## Calculated band gap and effective hole mass for crystals that contain oxygen

I ran r2SCAN calculations in GPAW 26.7.0 for 16 crystals that contain oxygen, and the table gives their band gap and effective hole mass. For the structures, I used the result of a relaxation with PBE done before these runs. The mean atomic mass column is derived from the formulas, not from the calculations.

```
crystal        structure  band gap (eV)  mean atomic mass (u)  hole mass (mₑ)
LaTaO4             P-4m2           2.44                    64            7.55
CeSO        half-Heusler           1.27                    63            1.23
HfTeO4              Cmmm           1.55                    62            2.81
BaLaGaO4            I4mm           3.51                    59            1.57
Ba2NbAlO6          Fm-3m           3.39                    49            1.20
Zn3CdO4            P-43m           0.69                    47            0.38
BaSrZrTiO6         F-43m           2.80                    46            1.24
YGaO3               R-3c           4.35                    41            1.13
LiPbBO4              I-4           1.66                    41            2.63
YScO3               R-3c           4.41                    36            0.80
Mg2GeSnO6             R3           3.63                    34            1.93
ScFeO3               R32           1.21                    30            1.59
Li2ZnGe2O6            P2           3.30                    29            3.79
TiSiO4              Cmmm           1.51                    23            1.85
Li2ZnSi2O6            P2           4.52                    21            2.34
KBe2BO3F2            R32           6.62                    17            2.52
```

The mean atomic mass does not follow the effective hole mass in any clear way here. A pair with almost equal effective hole mass is BaLaGaO4 and ScFeO3, at 1.57 mₑ and 1.59 mₑ. Their mean atomic mass differs clearly, at 59 u and 30 u. The effective hole mass is largest for LaTaO4 (7.55 mₑ) and smallest for Zn3CdO4 (0.38 mₑ). I note that some of these crystals exist only on paper, and the calculations do not tell whether they can be made.